**Density, minimum optical phonon frequency and maximum zone-centre phonon frequency without LO shift across a set of crystals that contain indium**

The table covers 11 crystals that contain indium. For each one it lists the density, minimum optical phonon frequency and maximum zone-centre phonon frequency without LO shift, as calculated in CP2K with PBE.

```
crystal               density (g/cm³)  min. optical phonon at Γ (cm⁻¹)  max. phonon at Γ, no LO shift (cm⁻¹)
InAgO (half-Heusler)            7.586                              100                                111.47
GaInTeS (Pm)                    4.598                              -95                                327.22
LiGaInPt (F-43m)                9.596                              104                                293.63
AlInP2 (R3m)                    3.583                               78                                409.43
Ga3InSb4 (P3m1)                 5.273                               47                                230.29
AlInSbAs (R3m)                  4.697                               46                                330.53
Al2InAsP2 (P3m1)                3.579                               56                                423.73
AlIn3Sb2P2 (R3m)                4.693                               23                                322.73
GaInO3 (P6_3/mmc)               6.361                               81                                625.46
Al2GaInNi4 (Pmmm)               7.462                               87                                333.96
In4SbAs2P (Pm)                  5.153                               43                                282.13
```

A higher density usually goes with a higher minimum optical phonon frequency in this table. This is a tendency, and it has exceptions. A counterexample is In4SbAs2P, which has a higher density than AlInP2 (5.153 g/cm³ against 3.583 g/cm³) and still a minimum optical phonon frequency that is lower (43 cm⁻¹ against 78 cm⁻¹).

If a negative number appears among the phonon frequencies below, it represents an imaginary frequency, and that signals that the structure is not stable in this form.